Below are minimum direct gap, ionisation energy, mean nearest-neighbour distance and surface energy of 14 films with (010) faces that contain selenium. They come from HSE06 calculations run in the unnamed plane-wave code.

| crystal | crystal structure | film | minimum direct gap (eV) | ionisation energy (eV) | mean nearest-neighbour distance (Å) | surface energy (J/m²) |
|---|---|---|---|---|---|---|
| Mg6Se5S(010) | C2/m | 11.5 Å | 2.15 | 5.6 | 2.5858 | 0.7 |
| Zn4CdTeSe4(010) | Imm2 | 8.2 Å | 1.93 | 5.5 | 2.4673 | 0.3 |
| Ag2SiSe3(010) | Cmc2_1 | 10.8 Å | 2.22 | 6.0 | 2.3612 | 0.2 |
| Mg2CdSeS2(010) | Cmc2_1 | 3.6 Å | 3.96 | 6.8 | 2.3996 | 0.4 |
| Pb7Se2S5(010) | C2/m | 8.5 Å | 1.08 | 4.7 | 2.7416 | 0.4 |
| La2SeNF(010) | C2/m | 8.1 Å | 2.63 | 4.5 | 2.3988 | 0.8 |
| Mg2CdSe3(010) | Cc | 12.7 Å | 3.08 | 6.7 | 2.5530 | 0.4 |
| Mg2Cd3Te3Se2(010) | Cm | 4.5 Å | 3.15 | 6.3 | 2.6032 | 0.3 |
| MgSn2Pb2Se5(010) | Imm2 | 12.0 Å | 1.36 | 4.5 | 2.7462 | 0.1 |
| SrAgBiSe3(010) | P2_1/m | 4.2 Å | 2.50 | 5.6 | 2.6999 | 0.3 |
| Cd4HgTe4Se(010) | Imm2 | 11.4 Å | 1.52 | 5.7 | 2.7430 | 0.3 |
| InCdAgSe3(010) | Cm | 10.7 Å | 1.81 | 6.1 | 2.5804 | 0.3 |
| Ag2SnTe2Se(010) | Cmc2_1 | 20.1 Å | 0.87 | 5.4 | 2.6827 | 0.1 |
| ZnGaAgSe3(010) | Cm | 4.0 Å | 2.87 | 6.2 | 2.3897 | 0.2 |

As a tendency, a larger minimum direct gap goes with a higher ionisation energy. La2SeNF(010) and Cd4HgTe4Se(010) go against the tendency. The minimum direct gap is larger for La2SeNF(010), at 2.63 eV against 1.52 eV. Its ionisation energy is still lower, at 4.5 eV against 5.7 eV. The mean ionisation energy is 6.2 eV among the 6 crystals that contain cadmium. It is 5.3 eV among the others.